### Calculated net spin moment per atom and band gap for crystals of space group R3m

This table lists the net spin moment per atom and band gap of 8 crystals of space group R3m. The values were calculated with LAK in VASP 6.6.1. The crystal structures had been relaxed with PBE before these calculations. The mean atomic mass column was not calculated. It comes from the formula of each crystal.

| crystal | net moment per atom (μB) | band gap (eV) | mean atomic mass (u) |
|---|---|---|---|
| NaTi4BiO8 | 0.15 | 0.00 | 39.4 |
| AlFeAs2O6 | 0.50 | 1.66 | 32.9 |
| V3MnAg2O8 | 0.57 | 0.52 | 39.4 |
| MgCoO2 | 0.75 | 0.81 | 28.8 |
| EuCO3 | 1.40 | 0.79 | 42.4 |
| Mn2NiAuSb2 | 1.51 | 0.00 | 101.5 |
| Mn2NiAuAs2 | 1.51 | 0.00 | 85.9 |
| Mn3GaFe3Si | 1.85 | 0.00 | 53.8 |

I split the table into two groups. The 5 crystals that contain oxygen have a mean band gap of 0.76 eV. For the rest, the mean is 0.00 eV. The columns for mean atomic mass and band gap show a trend. The band gap mostly decreases as the mean atomic mass increases. Comparing EuCO3 and NaTi4BiO8 shows an exception. The mean atomic mass is higher for EuCO3 (42.4 u) than for NaTi4BiO8 (39.4 u). The band gap, however, is larger for EuCO3 (0.79 eV) than for NaTi4BiO8 (0.00 eV).